## Band gap, lattice thermal conductivity at 300 K and formation energy of crystals that contain antimony

Listed below are 9 crystals that contain antimony with their band gap, lattice thermal conductivity at 300 K and formation energy, as obtained from r2SCAN calculations in VASP 6.6.1.

```
crystal     structure  band gap (eV)  lattice thermal conductivity at 300 K (W/(m K))  formation energy (eV/atom)
KMgSb          P4/nmm          1.710                                             3.78                       -0.74
LiMgSb         P6_3mc          1.511                                             4.81                       -0.63
NaMgSb         P4/nmm          1.488                                             2.37                       -0.66
RbMgSb         P4/nmm          1.478                                             3.12                       -0.73
Al2InSbP2          Cm          1.363                                            22.44                       -0.45
CsMgSb         P4/nmm          1.160                                             2.21                       -0.74
Al2Ga2SbP3       Amm2          0.518                                            27.22                       -0.46
Ga2InSbAs2       P3m1          0.000                                            11.18                       -0.27
In2SbAs          P3m1          0.000                                            11.97                       -0.28
```

In general, a higher formation energy goes with a higher lattice thermal conductivity at 300 K in this table, although the relation does not hold for every pair. An exception to this tendency is Ga2InSbAs2: its formation energy is higher than that of Al2Ga2SbP3 (-0.27 eV/atom against -0.46 eV/atom), yet its lattice thermal conductivity at 300 K is lower (11.18 W/(m K) against 27.22 W/(m K)). Among the listed crystals, the lattice thermal conductivity at 300 K of Al2Ga2SbP3 is highest and that of CsMgSb is lowest, with 27.22 W/(m K) and 2.21 W/(m K) respectively. The 5 crystals that contain magnesium have a mean lattice thermal conductivity at 300 K of 3.26 W/(m K), the remaining ones a mean of 18.20 W/(m K). For the series NaMgSb 2.37 W/(m K), KMgSb 3.78 W/(m K), RbMgSb 3.12 W/(m K), CsMgSb 2.21 W/(m K), where only one element changes down its group, the lattice thermal conductivity at 300 K is not found to vary monotonically.